# Films that contain antimony: calculated mean nearest-neighbour distance, surface energy and density of states near the Fermi level

The table lists the mean nearest-neighbour distance, surface energy and density of states near the Fermi level of 12 films that contain antimony. We calculate all values with PBEsol in VASP.

| crystal | crystal structure | film | mean nearest-neighbour distance (Å) | surface energy (J/m²) | DOS within 0.2 eV of the Fermi level (states/eV per atom) |
|---|---|---|---|---|---|
| Ni3Sb(100) | Pmmn | 8.4 Å | 2.53 | 1.45 | 0.9 |
| NaMnSb(100) | P4/nmm | 8.7 Å | 2.72 | 0.65 | 0.7 |
| KNi2Sb2P2(100) | Immm | 6.3 Å | 2.39 | 0.80 | 0.6 |
| BiSbTe4(010) | C2/m | 6.9 Å | 2.92 | 0.35 | 0.6 |
| InNi2Sb(100) | Pmn2_1 | 7.6 Å | 2.53 | 1.24 | 0.5 |
| LaPd2Sb2(100) | P4/nmm | 9.3 Å | 2.71 | 0.90 | 0.5 |
| ReSb4(010) | P-1 | 12.9 Å | 2.62 | 0.60 | 0.5 |
| Sb2Te3(100) | Immm | 8.6 Å | 2.91 | 0.29 | 0.5 |
| GaSb(100) | I-4m2 | 10.9 Å | 2.86 | 0.47 | 0.4 |
| MgSb2(010) | P2_1/m | 6.0 Å | 2.87 | 0.51 | 0.3 |
| InAu2Sb(100) | Pmmn | 8.8 Å | 2.75 | 0.75 | 0.3 |
| YSb(001) | rock salt | 18.4 Å | 3.03 | 0.63 | 0.1 |

A larger mean nearest-neighbour distance mostly goes with a lower surface energy in this set. InAu2Sb(100) and ReSb4(010) illustrate a departure: the mean nearest-neighbour distance is 2.75 Å for InAu2Sb(100) and 2.62 Å for ReSb4(010), but the surface energy of InAu2Sb(100) (0.75 J/m²) is higher than that of ReSb4(010) (0.60 J/m²). The largest mean nearest-neighbour distance belongs to YSb(001) (3.03 Å) and the smallest mean nearest-neighbour distance to KNi2Sb2P2(100) (2.39 Å).